Using SevenNet 0.13.0 at the SevenNet-0 level, we calculated the mean nearest-neighbour distance and density of 15 crystals of space group Imm2 that contain selenium. The results are tabulated below. The mean atomic mass column is taken from the formula rather than from the calculations. Calculations of this kind do not show whether all of these crystals can be made, and some of them exist only on paper.

| crystal | mean atomic mass (u) | mean nearest-neighbour distance (Å) | density (g/cm³) |
|---|---|---|---|
| Cu2GeSe3 | 72.77 | 2.411 | 5.4 |
| Zn2CdSeS2 | 64.38 | 2.430 | 4.6 |
| Zn5Te2Se3 | 81.90 | 2.529 | 5.3 |
| Zn3Hg2Se5 | 99.22 | 2.538 | 6.2 |
| Zn3Te2Se | 88.39 | 2.561 | 5.3 |
| Cd3Se2S | 87.87 | 2.613 | 5.1 |
| ZnCd2TeSe2 | 95.96 | 2.639 | 5.4 |
| Mg3Te2Se | 67.85 | 2.669 | 3.6 |
| Cd2HgSe3 | 110.39 | 2.696 | 6.0 |
| ZnCd2Te2Se | 104.06 | 2.699 | 5.4 |
| Mg6Zn2Te7Se | 78.05 | 2.727 | 5.0 |
| Cd3Te2Se | 111.90 | 2.757 | 5.4 |
| Cd2PbTe2Se | 127.70 | 2.838 | 5.6 |
| Cd2SnTe2Se | 112.95 | 2.954 | 6.6 |
| SnPb2Te2Se | 144.55 | 3.061 | 7.2 |

As a rule, though not in every case, the mean atomic mass is higher where the mean nearest-neighbour distance is larger. The tendency does not hold for Mg6Zn2Te7Se and Zn3Hg2Se5. The mean nearest-neighbour distance is 2.727 Å for Mg6Zn2Te7Se and 2.538 Å for Zn3Hg2Se5, while the mean atomic mass is 78.05 u and 99.22 u respectively, so the mean atomic mass of Mg6Zn2Te7Se is lower. A second departure from the trend is found for Mg3Te2Se and Zn5Te2Se3. Although the mean nearest-neighbour distance of Mg3Te2Se is larger (2.669 Å compared with 2.529 Å), its mean atomic mass is lower, at 67.85 u against 81.90 u for Zn5Te2Se3.